## Table of elastic constant C33 and bulk modulus for crystals of space group I4mm

For 13 crystals of space group I4mm, the table gives the elastic constant C33 and bulk modulus as calculated with PET-OMat-S in UPET 0.3.1.

```
crystal     C33 (GPa)  bulk modulus (GPa)
TiNb2CN2       514.45               273.0
Ti2MoCN2       481.38               273.6
Ti2Nb2VN5      478.46               271.8
Ti2CrC2N       476.12               247.5
ZrHfTiN3       436.21               248.6
W3MoSi4Ge4     390.95               184.2
Fe2CoPt2       229.79               190.6
CoNi2Pd2       228.84               176.2
Co3Ni2Pd2      228.70               182.0
MnCoNi         188.27                95.1
Mn2Co3Ni2      171.16                96.3
Cu2Au2SnSb     132.33                88.7
BaCuGe3         87.72                58.4
```

At the top of the range of elastic constant C33 is TiNb2CN2 with 514.45 GPa. At the bottom is BaCuGe3 with 87.72 GPa. On the whole, the bulk modulus is higher where the elastic constant C33 is higher. TiNb2CN2 goes against this tendency. Its elastic constant C33 is higher than that of Ti2MoCN2 (514.45 GPa against 481.38 GPa), yet its bulk modulus, 273.0 GPa, is lower than the 273.6 GPa of Ti2MoCN2. A mean elastic constant C33 of 477.32 GPa is found for the 5 crystals that contain nitrogen, and one of 207.22 GPa for the others.